# Table of band gaps for crystals that contain oxygen

10 crystals that contain oxygen. Columns: band gaps. Values calculated with PBE, run in GPAW. Before the runs, all structures had been relaxed with PBEsol. Mean atomic mass: taken from the formula, not computed. Measured band gaps are usually larger than those from PBE.

<table>
<tr><th>crystal</th><th>structure</th><th>band gap (eV)</th><th>mean atomic mass (u)</th></tr>
<tr><td>ZrSi2GeN4O2</td><td>P1</td><td>3.377</td><td>30.8</td></tr>
<tr><td>Hf2TiPb3O9</td><td>P3m1</td><td>2.788</td><td>78.0</td></tr>
<tr><td>MgGa3InCdO8</td><td>R3m</td><td>1.984</td><td>42.0</td></tr>
<tr><td>SnSiO4</td><td>P-42_1m</td><td>1.791</td><td>35.1</td></tr>
<tr><td>SiGeSn2O8</td><td>Pmmm</td><td>1.107</td><td>38.8</td></tr>
<tr><td>Zr3GeO8</td><td>P-4m2</td><td>1.104</td><td>39.5</td></tr>
<tr><td>BiFeO3</td><td>R3c</td><td>0.909</td><td>62.6</td></tr>
<tr><td>NaSnO3</td><td>P4mm</td><td>0.000</td><td>37.9</td></tr>
<tr><td>TiNbO4</td><td>P-4m2</td><td>0.000</td><td>34.1</td></tr>
<tr><td>SrHfCuO4</td><td>I4mm</td><td>0.000</td><td>56.2</td></tr>
</table>

The 3 crystals that contain silicon average 2.092 eV in band gap. The others average 0.969 eV. In this set, band gap does not follow mean atomic mass in any clear way.